## On the minimum direct gap, electron affinity and ionisation energy of films with (11-20) faces

Here we turn to 14 films with (11-20) faces. Their minimum direct gap, electron affinity and ionisation energy, as listed in the table, come from calculations with HSE06 performed in VASP 6.6.1. Before these calculations, all structures were relaxed with PBEsol.

| crystal | crystal structure | film | minimum direct gap (eV) | electron affinity (eV) | ionisation energy (eV) |
|---|---|---|---|---|---|
| SnPbSeS(11-20) | R3m | 10.5 Å | 1.1 | 3.809 | 4.569 |
| CdHgTeS(11-20) | – | 9 Å, S at the surface | 1.3 | 4.591 | 5.858 |
| Al5SbAs4(11-20) | R3m | 4.1 Å | 2.6 | 3.520 | 5.976 |
| LiAlS2(11-20) | R3m | 11.3 Å | 3.5 | 3.411 | 6.634 |
| Sc2O3(11-20) | R3m | 10.2 Å | 4.9 | 1.300 | 6.165 |
| ZnCdTe2(11-20) | P3m1 | 4.4 Å | 3.3 | 2.801 | 6.093 |
| KCaCO3F(11-20) | P-6m2 | 12.7 Å | 5.6 | 1.458 | 7.082 |
| Al4GaSb2P3(11-20) | R3m | 8.1 Å | 1.8 | 4.037 | 5.501 |
| Al2PN(11-20) | P3m1 | 8.6 Å | 2.0 | 3.545 | 5.499 |
| AlGaSbP(11-20) | P3m1 | 16.4 Å | 1.1 | 3.841 | 4.937 |
| Ga4InP5(11-20) | R3m | 5.9 Å | 1.3 | 4.723 | 5.760 |
| CdSiCS(11-20) | P3m1 | 10.0 Å | 2.0 | 3.564 | 5.239 |
| HgTe(11-20) | wurtzite | 4.6 Å | 2.3 | 3.276 | 5.600 |
| Mg3Te2S(11-20) | P-3m1 | 6.0 Å | 0.7 | 4.199 | 4.879 |

The minimum direct gap ranges from 0.7 eV for Mg3Te2S(11-20) to 5.6 eV for KCaCO3F(11-20). Crystals with a larger minimum direct gap tend to have a smaller electron affinity.

The tendency is not without exceptions. Thus CdHgTeS(11-20) has a larger minimum direct gap than SnPbSeS(11-20) (1.3 eV against 1.1 eV), yet its electron affinity is larger: 4.591 eV compared with 3.809 eV. A further exception is provided by Ga4InP5(11-20) and AlGaSbP(11-20). Although Ga4InP5(11-20) has the larger minimum direct gap (1.3 eV against 1.1 eV), its electron affinity is larger than that of AlGaSbP(11-20) (4.723 eV against 3.841 eV).